Crystals of two elements: minimum direct gap and effective electron mass

Calculated with revPBE in GPAW, the minimum direct gap and effective electron mass of 6 crystals of two elements are listed here. Structures come from an earlier relaxation with PBE. Mean atomic mass needs no calculation and is derived from the formula.

```json
[
  {"crystal": "SiC7 (P-43m)", "minimum direct gap (eV)": 2.986, "electron mass (mₑ)": 0.413, "mean atomic mass (u)": 14},
  {"crystal": "GeC7 (P-43m)", "minimum direct gap (eV)": 2.586, "electron mass (mₑ)": 0.425, "mean atomic mass (u)": 20},
  {"crystal": "SiO2 (P6_322)", "minimum direct gap (eV)": 6.398, "electron mass (mₑ)": 3.756, "mean atomic mass (u)": 20},
  {"crystal": "AlF3 (R-3c)", "minimum direct gap (eV)": 7.804, "electron mass (mₑ)": 0.550, "mean atomic mass (u)": 21},
  {"crystal": "CdS (P6_3mc)", "minimum direct gap (eV)": 1.187, "electron mass (mₑ)": 0.133, "mean atomic mass (u)": 72},
  {"crystal": "B2Te5 (I4/m)", "minimum direct gap (eV)": 1.212, "electron mass (mₑ)": 0.372, "mean atomic mass (u)": 94}
]
```

SiO2 has the largest effective electron mass in the table, 3.756 mₑ. The smallest belongs to CdS, with 0.133 mₑ. Crystals with a larger minimum direct gap mostly have a larger effective electron mass as well. An exception is SiC7. Its minimum direct gap, 2.986 eV, is larger than that of GeC7, 2.586 eV, but its effective electron mass, 0.413 mₑ, is smaller than the 0.425 mₑ of GeC7.